The minimum direct gap, effective electron mass and volume per atom of crystals of three elements

VASP 6.6.1 was used to compute the minimum direct gap, effective electron mass and volume per atom of 6 crystals of three elements with PBE. The table collects the results. No calculation went into the mean atomic mass. The formula determines it. With PBE, crystals usually end up slightly larger than in measurements. So the densities are slightly too low.

| crystal | structure | minimum direct gap (eV) | electron mass (mₑ) | volume per atom (Å³) | mean atomic mass (u) |
|---|---|---|---|---|---|
| Al5Sb2As3 | Imm2 | 0.8 | 0.350 | 26.061 | 60.32 |
| Si3SnC4 | R3m | 2.0 | 0.310 | 11.898 | 31.38 |
| Ga2SiO5 | Pnma | 3.2 | 0.338 | 11.747 | 30.94 |
| ScNbO4 | Pmc2_1 | 3.3 | 2.748 | 11.273 | 33.64 |
| Ga3AlN4 | R-3m | 1.4 | 0.259 | 9.420 | 36.52 |
| NaLi4F5 | R-3m | 7.5 | 0.962 | 9.233 | 14.57 |

As a rule, the minimum direct gap goes down as the volume per atom goes up. It is a tendency, not a law. The tendency does not hold for Ga2SiO5 and Ga3AlN4. With 11.747 Å³ against 9.420 Å³, Ga2SiO5 has the larger volume per atom, but with 3.2 eV against 1.4 eV, its minimum direct gap is larger.